Films that contain niobium, with computed density of states near the Fermi level, work function, surface energy and mean nearest-neighbour distance

Calculations with LDA in the unnamed plane-wave code were carried out for 11 films that contain niobium, and the resulting density of states near the Fermi level, work function, surface energy and mean nearest-neighbour distance are tabulated below.

| crystal | crystal structure | film | DOS within 0.2 eV of the Fermi level (states/eV per atom) | work function (eV) | surface energy (J/m²) | mean nearest-neighbour distance (Å) |
|---|---|---|---|---|---|---|
| Ta2Nb4C3(110) | C2/m | 11.9 Å | 0.56 | 3.89 | 3.4 | 2.1198 |
| NbSiC2(10-10) | P6_3mc | 5.5 Å | 0.49 | 4.18 | 1.9 | 1.8711 |
| Nb2MoN3(100) | Cmcm | 4.4 Å | 0.95 | 4.23 | 3.0 | 2.0160 |
| NbN(11-20) | WC type | 14.6 Å | 0.35 | 4.32 | 3.4 | 2.1589 |
| TiTaNbC3(11-20) | P3m1 | 6.2 Å | 0.47 | 4.36 | 3.9 | 2.0711 |
| TaNbC2(11-20) | P-6m2 | 7.3 Å | 0.52 | 4.38 | 2.7 | 2.0572 |
| NbMnGe(10-10) | P-62m | 5.5 Å | 0.93 | 4.41 | 2.9 | 2.4842 |
| TiNbO4(010) | Cmmm | 10.0 Å | 0.55 | 4.43 | 0.8 | 1.9139 |
| TaNbN2(100) | Imm2 | 7.3 Å | 0.53 | 4.47 | 3.5 | 2.1161 |
| Nb2CN(10-10) | R-3m | 5.4 Å | 0.48 | 4.48 | 3.2 | 2.0118 |
| NbWCN(010) | Cm | 5.8 Å | 0.65 | 4.51 | 3.7 | 2.0666 |

The density of states near the Fermi level and the surface energy appear to vary independently of each other in this set. The highest density of states near the Fermi level in the table is found for Nb2MoN3(100), at 0.95 states/eV per atom, and the lowest density of states near the Fermi level for NbN(11-20), at 0.35 states/eV per atom. The crystals Ta2Nb4C3(110) and TiNbO4(010) have nearly the same density of states near the Fermi level (0.56 states/eV per atom and 0.55 states/eV per atom), yet their values of surface energy differ clearly: 3.4 J/m² against 0.8 J/m².